Crystals of three elements: calculated volume per atom and density

The volume per atom and density of 10 crystals of three elements were determined by LDA calculations in VASP and are presented below. The mean atomic mass is not a computed quantity but follows directly from the chemical formula.

\begin{tabular}{lrrrr}
\hline
crystal & structure & mean atomic mass (u) & volume per atom (Å³) & density (g/cm³) \\
\hline
KZrO3 & cubic perovskite & 35.7 & 14.1 & 4.19 \\
Na3TeH & Pm-3m & 39.5 & 19.6 & 3.34 \\
ScCo3B2 & P6/mmm & 40.6 & 9.7 & 6.97 \\
BaAl9Fe2 & P6/mmm & 41.0 & 17.3 & 3.93 \\
BaTiO3 & R3m & 46.6 & 12.4 & 6.24 \\
YNi4Si & Cmmm & 58.6 & 12.7 & 7.65 \\
SrCuSi & P6\_3/mmc & 59.8 & 21.3 & 4.65 \\
BaAlGe & P-6m2 & 79.0 & 26.9 & 4.88 \\
CsPbBr3 & cubic perovskite & 116.0 & 38.8 & 4.97 \\
GeSb2Te4 & R-3m & 118.1 & 28.3 & 6.92 \\
\hline
\end{tabular}

The volume per atom generally follows the mean atomic mass, being larger in crystals whose mean atomic mass is higher. One departure from the trend concerns BaTiO3 and Na3TeH: the mean atomic mass of BaTiO3 is higher (46.6 u versus 39.5 u), yet its volume per atom (12.4 Å³) is smaller than that of Na3TeH (19.6 Å³).